For 7 crystals of space group P4_2/mnm, the table lists band gap and net spin moment per atom. These are calculated values, obtained with PBEsol in VASP 6.6.1.

| crystal | band gap (eV) | net moment per atom (μB) |
|---|---|---|
| Li2MnF6 | 2.3 | 0.3 |
| Ta2NiO6 | 0.8 | 0.2 |
| Nb2NiO6 | 0.6 | 0.2 |
| CoF2 | 0.2 | 0.0 |
| Ta2CuO6 | 0.0 | 0.1 |
| MoO2 | 0.0 | 0.6 |
| Mn2TeO6 | 0.0 | 0.7 |

There is no obvious link between the net spin moment per atom and the band gap here.

Measured band gaps are usually larger than those calculated with PBEsol.